The table below lists the mean nearest-neighbour distance, formation energy and effective electron mass of 8 crystals of space group I4/mcm, calculated with PBEsol in VASP 6.6.1.

```
crystal   mean nearest-neighbour distance (Å)  formation energy (eV/atom)  electron mass (mₑ)
AlInO3                                 1.9384                     −2.2283                 0.2
LaAlO3                                 2.0218                     −3.4543                 0.5
CdTiO3                                 2.0233                     −2.2920                 0.3
ZnSnO3                                 2.0620                     −1.2844                 0.1
MgHfO3                                 2.0901                     −2.9776                 0.3
NaGaSe2                                2.6189                     −0.8298                 0.3
ZnTl3Cl5                               2.6639                     −1.0586                 0.7
CsInS2                                 2.7376                     −0.9387                 0.3
```

The formation energy ranged from −3.4543 eV/atom for LaAlO3 to −0.8298 eV/atom for NaGaSe2. As a tendency, a higher formation energy went with a larger mean nearest-neighbour distance in this table.

The trend did not hold for AlInO3 and MgHfO3: AlInO3 had the higher formation energy (−2.2283 eV/atom, against −2.9776 eV/atom for MgHfO3), but its mean nearest-neighbour distance, 1.9384 Å, was smaller than that of MgHfO3, 2.0901 Å. The 5 crystals that contain oxygen had a mean formation energy of −2.4473 eV/atom, the others one of −0.9424 eV/atom.